This page gathers formation energies for 10 crystals that contain indium. None of these numbers are measured. They come from PBE calculations run in SIESTA 5.4.2. The mean atomic mass in the table is not a calculated result. It follows directly from the formula.

```
crystal               formation energy (eV/atom)  mean atomic mass (u)
Ga5In3Sb8 (P3m1)                          -0.120                 104.2
In3CoCu (P3m1)                             0.067                  93.4
MgIn2SbP (P6_3mc)                         -0.164                  81.3
Sr4In2PN (Amm2)                           -0.714                  78.1
Ga3In4AsP6 (R3m)                          -0.273                  66.4
YGaIn2N4 (I4/mmm)                         -0.399                  55.5
Mn2InBiO6 (R3)                            -1.622                  53.0
NaInO (half-Heusler)                      -0.699                  51.3
ScInN2 (Pna2_1)                           -0.983                  46.9
GaInO3 (R-3c)                             -1.582                  46.5
```

Among these crystals, In3CoCu has the highest formation energy (0.067 eV/atom) and Mn2InBiO6 the lowest (-1.622 eV/atom). On the whole, a higher formation energy goes with a higher mean atomic mass in this table. Expect some exceptions. The tendency does not hold for YGaIn2N4 and Sr4In2PN. The formation energy of YGaIn2N4 is -0.399 eV/atom and that of Sr4In2PN is -0.714 eV/atom, but the mean atomic mass of YGaIn2N4 (55.5 u) is lower than that of Sr4In2PN (78.1 u). The mean formation energy is -1.301 eV/atom for the 3 crystals that contain oxygen and -0.369 eV/atom for all others. Whether all of these crystals can be made is not something these calculations answer. Some of them exist only on paper so far.